## Band gap and effective electron mass calculated for crystals that contain caesium

Listed below are the band gap and effective electron mass of 8 crystals that contain caesium. The values were calculated with Quantum ESPRESSO 7.5 at the AM05 level.

```
crystal	band gap (eV)	electron mass (mₑ)
Cs2TaNbO6 (P4/mmm)	1.329	0.40
CsGeBr3 (cubic perovskite)	0.481	0.10
CsGeCl3 (cubic perovskite)	0.771	0.16
CsRbF2 (P4/mmm)	5.863	0.43
CsRbCl2 (P4/mmm)	4.869	0.38
CsGeI3 (cubic perovskite)	0.400	0.08
Cs2TlBiCl6 (Fm-3m)	2.073	0.30
CsRbBr2 (P4/mmm)	4.084	0.33
```

- In most cases, the effective electron mass is larger where the band gap is larger.
- One counterexample is found in CsRbBr2, whose band gap is larger than that of Cs2TaNbO6 (4.084 eV against 1.329 eV) while its effective electron mass is smaller (0.33 mₑ against 0.40 mₑ).
- The largest band gap is found for CsRbF2 (5.863 eV), the smallest for CsGeI3 (0.400 eV).